For 8 crystals that contain nitrogen we calculated the band gap, density and volume per atom with PBEsol, using VASP. The results are collected in the table below. The mean atomic mass is listed for reference only. It is taken from the formula and was not calculated.

```
crystal              band gap (eV)  density (g/cm³)  volume per atom (Å³)  mean atomic mass (u)
Sc3Al4GaN8 (Cm)              3.120              3.7                  11.8                  26.5
HfTi2Nb2C2N3 (Imm2)          0.000              8.3                  10.5                  52.6
Hf2TiNb2C2N3 (Imm2)          0.000             10.0                  10.9                  65.7
LaSc5GaN7 (Cm)               0.396              5.2                  12.1                  38.0
ZrHfTi4N6 (P3m1)             0.000              7.5                  10.1                  45.4
Ga3AlN4 (P-4m2)              2.217              5.4                  11.1                  36.5
AlIn5N6 (P2/m)               0.319              8.0                  11.9                  57.1
CrMoCN (P3m1)                0.000              8.0                   9.0                  43.5
```

Sorting by density and by band gap gives broadly opposite orders, since crystals with a higher density tend to have a smaller band gap. A counterexample: AlIn5N6 (density 8.0 g/cm³, band gap 0.319 eV) and ZrHfTi4N6 (density 7.5 g/cm³, band gap 0.000 eV). The density of AlIn5N6 is higher, yet its band gap is larger. Group the rows into the 3 crystals that contain gallium and the rest. The first group has a mean band gap of 1.911 eV, the second a mean of 0.064 eV.